## A table of band gap and mean nearest-neighbour distance for crystals of space group P4/nmm

Below are 7 crystals of space group P4/nmm with their band gap and mean nearest-neighbour distance, calculated with GAM using VASP. The mean atomic mass is not a calculated result. It follows from the formula.

| crystal | band gap (eV) | mean nearest-neighbour distance (Å) | mean atomic mass (u) |
|---|---|---|---|
| Na2InH4BrO4 | 3.10 | 1.44 | 26 |
| SrMnSn | 0.00 | 3.09 | 87 |
| Na2InH4IO4 | 2.87 | 1.46 | 30 |
| WO3 | 0.61 | 1.81 | 58 |
| Na2InH4ClO4 | 3.38 | 1.42 | 22 |
| CaHF | 2.78 | 2.38 | 20 |
| TiCu | 0.00 | 2.63 | 56 |

Swapping one element for the next one down its group lowers the band gap each time: Na2InH4ClO4 3.38 eV, Na2InH4BrO4 3.10 eV, Na2InH4IO4 2.87 eV. Where the mean nearest-neighbour distance is larger, the band gap is usually smaller. CaHF and WO3 run the other way. The mean nearest-neighbour distance of CaHF, at 2.38 Å, is larger than the 1.81 Å of WO3, yet the band gap of CaHF is larger, at 2.78 eV against 0.61 eV. In the table, 4 crystals contain hydrogen. Their mean band gap is 3.03 eV, compared with 0.20 eV for the rest.